The 6 films that contain cobalt below are listed with their maximum atomic spin moment and density of states near the Fermi level, computed by PBE in SIESTA. All calculations use structures previously relaxed with LDA.

```json
[
  {"crystal": "MnCo2Si(110)", "crystal structure": "Heusler", "film": "3.9 Å", "max. spin moment of an atom (μB)": 3.22, "DOS within 0.2 eV of the Fermi level (states/eV per atom)": 0.884},
  {"crystal": "FeCoNiPt(110)", "crystal structure": "P4mm", "film": "5.5 Å", "max. spin moment of an atom (μB)": 3.11, "DOS within 0.2 eV of the Fermi level (states/eV per atom)": 1.082},
  {"crystal": "Fe2CoNi(110)", "crystal structure": "P4/mmm", "film": "5.1 Å", "max. spin moment of an atom (μB)": 2.86, "DOS within 0.2 eV of the Fermi level (states/eV per atom)": 1.127},
  {"crystal": "Co4Cu(001)", "crystal structure": "Immm", "film": "18.2 Å", "max. spin moment of an atom (μB)": 1.81, "DOS within 0.2 eV of the Fermi level (states/eV per atom)": 0.991},
  {"crystal": "CoIr(11-20)", "crystal structure": "R-3m", "film": "9.2 Å", "max. spin moment of an atom (μB)": 1.78, "DOS within 0.2 eV of the Fermi level (states/eV per atom)": 1.427},
  {"crystal": "CoNi2CuPt2(001)", "crystal structure": "–", "film": "12 Å, Co at the surface", "max. spin moment of an atom (μB)": 1.78, "DOS within 0.2 eV of the Fermi level (states/eV per atom)": 1.230}
]
```

Pair with matching maximum atomic spin moment but differing density of states near the Fermi level: Co4Cu(001) (1.81 μB, 0.991 states/eV per atom) and CoIr(11-20) (1.78 μB, 1.427 states/eV per atom). Crystals with a larger maximum atomic spin moment tend to have a lower density of states near the Fermi level. The trend does not hold for FeCoNiPt(110) relative to Co4Cu(001): maximum atomic spin moment 3.11 μB against 1.81 μB, density of states near the Fermi level 1.082 states/eV per atom against 0.991 states/eV per atom. The crystal with the larger maximum atomic spin moment thus has the higher density of states near the Fermi level.